Comparing ionisation energy and surface energy in films that contain oxygen

This table collects calculated values for 15 films that contain oxygen. The properties shown are ionisation energy and surface energy, and every value comes from PBEsol calculations in GPAW 26.7.0.

```
crystal           crystal structure    film  ionisation energy (eV)  surface energy (J/m²)
YNbO4(001)                     P2_1  15.8 Å                    3.56                    1.8
SrO(001)                  rock salt  15.4 Å                    3.66                    0.6
CuRhO2(11-20)                  R-3m   9.2 Å                    4.60                    1.4
NaAgO(110)             half-Heusler   3.9 Å                    4.79                    0.3
Ba2LaSbO6(010)                 C2/m  12.1 Å                    4.93                    1.2
TaNbAg2O6(11-20)                R-3  10.9 Å                    5.66                    0.8
La2MgTiO6(010)               P2_1/c  11.1 Å                    5.80                    1.2
MgZn5O6(10-10)                 P31m  14.6 Å                    6.27                    1.1
Bi2O3(001)                  P-42_1c  11.1 Å                    6.57                    0.6
ZrTiO4(100)                   I-4m2   5.8 Å                    6.66                    0.8
MgTiO3(11-20)                   R-3  10.1 Å                    6.90                    1.4
LuNbO4(001)                    P2/c  10.4 Å                    7.30                    1.0
GeO2(110)                    rutile   9.4 Å                    7.67                    1.2
ZrSiO4(110)                I4_1/amd   9.4 Å                    7.84                    1.3
TaBO4(110)                 I4_1/amd   6.6 Å                    7.97                    1.7
```

Of all the crystals in the table, TaBO4(110) has the highest ionisation energy, at 7.97 eV, and YNbO4(001) has the lowest ionisation energy, at 3.56 eV. In this table, the ionisation energy and the surface energy do not seem to be related in any clear way.